**Maximum gap near the Fermi level and maximum atomic spin moment calculated for point defects in crystals that contain nitrogen**

CP2K calculations at the PBE level were carried out for 12 point defects in crystals that contain nitrogen, and the resulting maximum gap near the Fermi level and maximum atomic spin moment are tabulated below.

```
crystal     crystal structure                                                                defect  max. gap near the Fermi level (eV)  max. spin moment of an atom (μB)
AlGa3In4N8                P-4                                      N interstitial, cell of 33 atoms                               0.221                             0.728
Ca2HN                   P-3m1                                             C-doped, cell of 36 atoms                               0.412                             0.722
B4PN3                      Cm                                             O-doped, cell of 32 atoms                               0.418                             0.802
GaN                  wurtzite  Mn-doped, +4.5% biaxial strain in the (0001) plane, cell of 36 atoms                               0.465                             3.884
Si3GeSn2N8                 Pm                                                               12.5% C                               0.514                             0.916
Zn2GeSnN4                  Pc                                                               6.25% C                               0.610                             0.528
Ge5SnN8                  R-3m                                                                10% Ga                               1.072                             0.132
Si3Ge3N8                   Cc                                            Sb-doped, cell of 28 atoms                               1.210                             0.425
ScAl2Ga3N6               P31m                                                              11.1% Pb                               1.474                             0.257
Ge3N4                   I-43d                                            Al-doped, cell of 28 atoms                               1.510                             0.090
Si5GeN8                   I-4                            Si vacancy (site 1 of 2), cell of 27 atoms                               2.203                             0.662
NaLiN2O6                  R-3                                            Cd-doped, cell of 40 atoms                               2.499                             0.178
```

Among the crystals listed, Cd-doped NaLiN2O6 has the largest maximum gap near the Fermi level, at 2.499 eV, and the N interstitial in AlGa3In4N8 the smallest, at 0.221 eV. Crystals with a larger maximum gap near the Fermi level tend to have a smaller maximum atomic spin moment. This tendency is not followed by the Si vacancy in Si5GeN8 and Ge5SnN8 with 10% Ga. Although the Si vacancy in Si5GeN8 has the larger maximum gap near the Fermi level (2.203 eV against 1.072 eV), its maximum atomic spin moment is larger (0.662 μB against 0.132 μB). A further exception is given by Mn-doped GaN and the N interstitial in AlGa3In4N8. The maximum gap near the Fermi level of Mn-doped GaN (0.465 eV) is larger than that of the N interstitial in AlGa3In4N8 (0.221 eV), yet the maximum atomic spin moment of Mn-doped GaN (3.884 μB) is larger than that of the N interstitial in AlGa3In4N8 (0.728 μB).